Volume per atom and density for a set of crystals of four elements

For 12 crystals of four elements, the volume per atom and density were calculated with SevenNet-0, using SevenNet, and are collected in the table below. The mean atomic mass in the table is fixed by the formula of each crystal, so no calculation is needed for it. Some of these crystals exist only on paper, and calculations like these do not show which of them can be made.

```json
[
  {"crystal": "Ba6SiGeI4", "structure": "Fdd2", "volume per atom (Å³)": 45.7, "mean atomic mass (u)": 119, "density (g/cm³)": 4.34},
  {"crystal": "AlGaCdTe4", "structure": "I-4", "volume per atom (Å³)": 33.5, "mean atomic mass (u)": 103, "density (g/cm³)": 5.09},
  {"crystal": "NaBi4IO6", "structure": "P6/mmm", "volume per atom (Å³)": 25.6, "mean atomic mass (u)": 90, "density (g/cm³)": 5.84},
  {"crystal": "MgIn2N2F2", "structure": "F-43m", "volume per atom (Å³)": 15.0, "mean atomic mass (u)": 46, "density (g/cm³)": 5.06},
  {"crystal": "Nb3SnPb2O9", "structure": "P-3m1", "volume per atom (Å³)": 13.9, "mean atomic mass (u)": 64, "density (g/cm³)": 7.62},
  {"crystal": "FeCoNiPt", "structure": "P2/m", "volume per atom (Å³)": 12.3, "mean atomic mass (u)": 92, "density (g/cm³)": 12.41},
  {"crystal": "Sr2CoCuO6", "structure": "P4/mmm", "volume per atom (Å³)": 11.7, "mean atomic mass (u)": 39, "density (g/cm³)": 5.58},
  {"crystal": "HfTi2WO8", "structure": "Cmm2", "volume per atom (Å³)": 11.6, "mean atomic mass (u)": 49, "density (g/cm³)": 6.97},
  {"crystal": "CaMgCrO4", "structure": "I4mm", "volume per atom (Å³)": 11.5, "mean atomic mass (u)": 26, "density (g/cm³)": 3.71},
  {"crystal": "Ca2TiCrO6", "structure": "P4/mmm", "volume per atom (Å³)": 11.4, "mean atomic mass (u)": 28, "density (g/cm³)": 4.02},
  {"crystal": "HfTiCN", "structure": "R3m", "volume per atom (Å³)": 11.1, "mean atomic mass (u)": 63, "density (g/cm³)": 9.46},
  {"crystal": "Mg2Fe3Co3C2", "structure": "P4mm", "volume per atom (Å³)": 10.9, "mean atomic mass (u)": 42, "density (g/cm³)": 6.35}
]
```

The largest volume per atom belongs to Ba6SiGeI4, at 45.7 Å³. The smallest volume per atom belongs to Mg2Fe3Co3C2, at 10.9 Å³. The mean atomic mass mostly follows the volume per atom: crystals with a larger volume per atom generally show a higher mean atomic mass. Not every pair follows the tendency. Sr2CoCuO6 has the larger volume per atom (11.7 Å³, compared with 11.1 Å³ for HfTiCN), yet its mean atomic mass is lower (39 u, compared with 63 u). Likewise, the tendency does not hold for CaMgCrO4 and Mg2Fe3Co3C2. CaMgCrO4 has the larger volume per atom of the two (11.5 Å³, while Mg2Fe3Co3C2 has 10.9 Å³), and yet its mean atomic mass (26 u) is lower than that of Mg2Fe3Co3C2 (42 u).